### Minimum direct gap and mean nearest-neighbour distance of crystals of space group R3m

Calculations with PBEsol in VASP supply the minimum direct gap and mean nearest-neighbour distance of 10 crystals of space group R3m, which the following table sets side by side. Unlike the other columns, the mean atomic mass needs no calculation beyond the formula itself.

```
crystal      minimum direct gap (eV)  mean atomic mass (u)  mean nearest-neighbour distance (Å)
BaSrAsI                        1.256                106.69                                3.225
Al2Ga5As4P3                    1.014                 56.80                                2.395
ZrSn2N4                        0.984                 54.95                                2.112
ZnSnO2                         0.745                 54.02                                2.081
B5SbAs4                        1.667                 47.55                                2.078
KSiAsO                         0.545                 39.53                                2.037
Mg2Zn2CdO5                     0.593                 37.18                                1.984
MgZn2BeS4                      2.649                 36.54                                2.249
VGaC2                          1.378                 36.17                                1.899
NaAsCO                         3.009                 31.48                                1.768
```

Where the mean nearest-neighbour distance is larger, the mean atomic mass tends to be higher too. The trend does not hold for MgZn2BeS4 and B5SbAs4. The mean nearest-neighbour distance of MgZn2BeS4 (2.249 Å) exceeds that of B5SbAs4 (2.078 Å), while the mean atomic mass of MgZn2BeS4 (36.54 u) is lower than the 47.55 u of B5SbAs4. The largest mean nearest-neighbour distance belongs to BaSrAsI (3.225 Å) and the smallest to NaAsCO (1.768 Å).